This table holds calculated values of the minimum direct gap and density for 12 crystals that contain sulfur. The calculations were done in VASP 6.6.1 at the PBE level.

| crystal | minimum direct gap (eV) | density (g/cm³) |
|---|---|---|
| Al2CS (P3m1) | 2.194 | 2.586 |
| SiGePbS6 (P2) | 0.244 | 2.831 |
| TaVS5 (Pmn2_1) | 0.732 | 3.049 |
| WSnS4 (I-4) | 0.929 | 3.578 |
| SrMgSO (R3m) | 2.274 | 3.679 |
| Y2Se2S (P-6m2) | 1.659 | 4.063 |
| CdZnS2 (Pmn2_1) | 1.394 | 4.364 |
| RbHf2AlS5O (Amm2) | 1.335 | 4.617 |
| InS (Pnnm) | 1.697 | 4.671 |
| ZnCd2SeS2 (Imm2) | 0.891 | 4.762 |
| Cd5PbS6 (Cm) | 1.611 | 4.820 |
| Zn4TeSe2S (I-4) | 1.151 | 4.993 |

In this table, the density and the minimum direct gap show no clear relation to each other. For the 3 crystals that contain zinc, the mean density comes to 4.706 g/cm³. The remaining crystals average 3.766 g/cm³. The density ranges from 2.586 g/cm³ for Al2CS up to 4.993 g/cm³ for Zn4TeSe2S.